**Point defects in crystals that contain sulfur: outward shift of the neighbours, maximum shift of a host atom and defect formation energy**

Calculated values of outward shift of the neighbours, maximum shift of a host atom and defect formation energy for 8 point defects in crystals that contain sulfur follow. Method: LDA. Program: unnamed code.

| crystal | crystal structure | defect | mean outward shift of neighbours (Å) | max. shift of a host atom (Å) | defect formation energy (eV) |
|---|---|---|---|---|---|
| TiSnS4 | I-4 | Ti vacancy, cell of 29 atoms | -0.6 | 0.917 | 4.10 |
| Cd7Te2S5 | R3m | S vacancy (site 2 of 5), cell of 41 atoms | -0.4 | 0.988 | 2.79 |
| In2SiS | R3m | S vacancy, cell of 27 atoms | -0.5 | 1.204 | 2.26 |
| TaNbTe2S2 | P-6m2 | Nb vacancy, cell of 23 atoms | 0.0 | 0.096 | 1.93 |
| ReMoS4 | – | Re vacancy, sheet, cell of 35 atoms | 0.0 | 0.187 | 1.45 |
| GeSnSeS3 | C2/m | S-on-Ge antisite, cell of 24 atoms | 0.0 | 0.044 | 1.40 |
| In4SeS5 | C2 | Se-on-S antisite (site 1 of 3), cell of 40 atoms | 0.1 | 0.110 | 0.40 |
| SnPbSeS | – | Sn-on-Pb antisite, sheet, cell of 36 atoms | 0.0 | 0.059 | 0.05 |

The defect formation energy is highest for the Ti vacancy in TiSnS4 and lowest for the Sn-on-Pb antisite in SnPbSeS, at 4.10 eV and 0.05 eV. Defect formation energy and outward shift of the neighbours tend to run opposite ways: a higher defect formation energy mostly means a smaller outward shift of the neighbours. The S vacancy in Cd7Te2S5 is an exception: its defect formation energy is higher than that of the S vacancy in In2SiS (2.79 eV against 2.26 eV), yet its outward shift of the neighbours is larger (-0.4 Å against -0.5 Å). Crystals that contain selenium (3 in the table) average 0.62 eV in defect formation energy, the remaining ones 2.51 eV.

All defects are neutral. Their energies are for atoms exchanged with the pure elements.